**Crystals that contain sulfur: minimum direct gaps**

The table lists minimum direct gaps for 16 crystals that contain sulfur, calculated with HSE06@PBE in GPAW. All structures had been relaxed with PBEsol before these calculations. The mean atomic mass is not a calculated result. It follows from the chemical formula.

```
crystal,structure,mean atomic mass (u),minimum direct gap (eV)
Li6HS2I,C2,23.4,4.7
BaLi2S2,P-3m1,43.1,4.1
Mg2SeS,Cm,39.9,3.8
Na6LiAgS4,C2/m,31.7,3.6
MgZn3S4,Pm,43.6,3.6
MgCd2S3,Pmn2_1,57.6,2.5
Zn6TeSeS4,R3,60.6,2.5
Al2HgS4,spinel,54.7,2.5
Zn4GeS6,Cc,47.9,2.3
Zn3HgS4,P-4m2,65.6,2.3
ZnCd2S3,P3m1,64.4,2.2
CaLiAgS2,I-4m2,43.8,2.1
Mg6TeS5,P3m1,36.1,1.9
Ba2ZrS4,I4/mmm,70.6,1.8
Zn6Cd2TeSeS6,Pm,63.5,1.5
MgPb2SeS2,P-3m1,97.0,1.2
```

Crystals with a larger minimum direct gap tend to have a lower mean atomic mass. The tendency does not hold in every case. Compare MgCd2S3 and Mg6TeS5: the former has the larger minimum direct gap (2.5 eV against 1.9 eV), but its mean atomic mass is higher (57.6 u against 36.1 u).

Likewise, Zn6TeSeS4 has a larger minimum direct gap than CaLiAgS2 (2.5 eV and 2.1 eV), but a higher mean atomic mass (60.6 u and 43.8 u). Splitting the table into the 4 crystals that contain lithium and the rest gives a mean minimum direct gap of 3.6 eV for the first group and 2.3 eV for the second.